For 8 crystals that contain oxygen, the density, mean nearest-neighbour distance and minimum direct gap were calculated with rev-vdW-DF2 using CP2K 2026.2, and the results are collected in the table. No calculation was needed for the mean atomic mass, which followed from the formula.

| crystal | mean atomic mass (u) | density (g/cm³) | mean nearest-neighbour distance (Å) | minimum direct gap (eV) |
|---|---|---|---|---|
| Ta2O5 (Cmcm) | 63 | 7.55 | 1.89 | 3.42 |
| Cd4SiGeO8 (P2/m) | 48 | 6.94 | 2.00 | 0.63 |
| Ba2NbInO6 (Fm-3m) | 58 | 6.51 | 2.22 | 3.58 |
| SrWO4 (I4_1/a) | 56 | 6.24 | 1.93 | 4.47 |
| GeO2 (Pbcn) | 35 | 6.04 | 1.90 | 1.21 |
| BAsO4 (I-4) | 25 | 3.62 | 1.52 | 4.54 |
| SiO2 (P6_422) | 20 | 2.40 | 1.62 | 5.53 |
| TiO2 (Fd-3m) | 27 | 1.80 | 1.82 | 3.21 |

In this set, the density was highest for Ta2O5, with 7.55 g/cm³, and lowest for TiO2, with 1.80 g/cm³. A higher density tended to go with a higher mean atomic mass in this set.

Against this tendency, Cd4SiGeO8 had a higher density than Ba2NbInO6 (6.94 g/cm³ against 6.51 g/cm³) but a mean atomic mass that was lower (48 u against 58 u). We traced the lower density of Ba2NbInO6 to its volume per atom of 14.7 Å³, against 11.6 Å³ for Cd4SiGeO8. Its heavier atoms were not enough to offset this.